Using r2SCAN in VASP, we calculated the gap between filled and empty levels and maximum atomic spin moment of 14 point defects in crystals that contain gallium, which the table below summarizes.

```
crystal,crystal structure,defect,gap between filled and empty levels (eV),max. spin moment of an atom (μB)
Ti3Ga,P6_3/mmc,"Ga vacancy, cell of 23 atoms",0.0,0.53
LuAl2GaO6,R3,"Al vacancy (site 2 of 2), cell of 39 atoms",0.7,0.40
GaP,wurtzite,"Se-doped, cell of 48 atoms",0.0,0.20
GaIn2SbAs2,P3m1,"Sb vacancy (next to 3 Ga and 1 In), cell of 35 atoms",0.0,0.12
YGaO3,P6_3cm,"Cd-doped, cell of 30 atoms",0.4,0.17
Ga2S3,Cc,"Hg-doped, cell of 40 atoms",0.1,0.33
GaCuW2O8,P2,12.5% N,1.0,0.63
LiGaS2,Pna2_1,"Li-on-S antisite (site 1 of 2), cell of 32 atoms",0.6,0.20
Sc2AlGaO6,Cm,"Cl-doped, cell of 40 atoms",0.4,0.34
AgGaS2,I-42d,25% Pt,0.2,0.53
Ga4CdO7,C2/c,"Hg-doped, cell of 24 atoms",0.5,0.45
Sc2AlGaN4,I-4,"Al vacancy, cell of 31 atoms",0.0,0.18
ScAl2Ga3N6,Cm,5.56% C,1.3,0.39
GaN,zinc blende,"Cu-doped, cell of 32 atoms",0.0,0.70
```

The maximum atomic spin moment spans from 0.12 μB for the Sb vacancy in GaIn2SbAs2 to 0.70 μB for Cu-doped GaN. Across these crystals, the maximum atomic spin moment does not follow the gap between filled and empty levels in any clear way.